Volume per atom and elastic constant C44 across a set of crystals that contain cadmium

Each row of the table is one of 17 crystals that contain cadmium. The columns hold volume per atom and elastic constant C44. These were obtained from calculations with PBEsol in VASP. These calculations do not show whether all of the crystals can be made. Some of them exist only on paper.

```
crystal     structure  volume per atom (Å³)  C44 (GPa)
CdAs2O6         P-31m                11.203      42.07
ZnCdO2         P4/mmm                11.605      56.90
NaCdO2         P4/mmm                12.112      39.00
CdSnO3            R32                12.965      48.76
CdGeN2            R3m                13.503      42.91
CaCdPd2       Heusler                18.358      49.37
Zn2BeCd3S6       P3m1                21.059      20.04
MgZn2CdS4       I-42m                21.328      33.02
Zn3CdSe4        P-4m2                23.765      32.73
BeCdTeSe         P3m1                24.974      19.13
ZnCd2TeS2        P3m1                25.777      15.64
Cd5TeSeS3         R3m                27.209      13.05
Mg2Cd3Se5       I-4m2                27.369      21.93
Cd2TeS          I-42d                29.131      22.97
CdPbTe2          R-3m                30.090      25.31
MgCd2Te2S       I-4m2                30.526      17.38
Cd5Te4Se          I-4                32.928      19.95
```

Crystals with a larger volume per atom mostly have a lower elastic constant C44. CdPbTe2 and BeCdTeSe are an example of an exception. Although the volume per atom of CdPbTe2 is larger, at 30.090 Å³ against 24.974 Å³, its elastic constant C44 is higher, at 25.31 GPa against 19.13 GPa. Averaged over the 4 crystals that contain oxygen, the elastic constant C44 is 46.68 GPa. Averaged over the others, it is 25.65 GPa. The elastic constant C44 is highest for ZnCdO2 (56.90 GPa) and lowest for Cd5TeSeS3 (13.05 GPa).